Below are calculated values of the Poisson's ratio, longitudinal speed of sound and lattice parameter a for 9 crystals of the Cu3Au type that contain ruthenium, obtained with MACE-MPA-0 in MACE.

| crystal | Poisson's ratio | longitudinal speed of sound (km/s) | a (Å) |
|---|---|---|---|
| RhRu3 | 0.244 | 7.09 | 3.830 |
| PtRu3 | 0.255 | 6.28 | 3.845 |
| Ru3Mo | 0.258 | 6.70 | 3.868 |
| Ru3W | 0.263 | 6.36 | 3.878 |
| Co3Ru | 0.271 | 6.02 | 3.607 |
| TaRu3 | 0.303 | 5.58 | 3.918 |
| VRu3 | 0.312 | 6.22 | 3.807 |
| Pd3Ru | 0.318 | 4.92 | 3.906 |
| NbRu3 | 0.325 | 5.89 | 3.921 |

The highest longitudinal speed of sound in the table belongs to RhRu3, at 7.09 km/s, while Pd3Ru has the lowest, at 4.92 km/s. There is a general tendency for the Poisson's ratio to be lower where the longitudinal speed of sound is higher. A counterexample is Ru3Mo, whose longitudinal speed of sound (6.70 km/s) is higher than that of PtRu3 (6.28 km/s) but whose Poisson's ratio (0.258) is higher than the value for PtRu3 (0.255). Although the longitudinal speed of sound is almost identical for PtRu3 (6.28 km/s) and VRu3 (6.22 km/s), the Poisson's ratio is 0.255 for the former and 0.312 for the latter. The longitudinal speed of sound drops steadily along VRu3 6.22 km/s, NbRu3 5.89 km/s, TaRu3 5.58 km/s, as one element is replaced by the next heavier member of its group.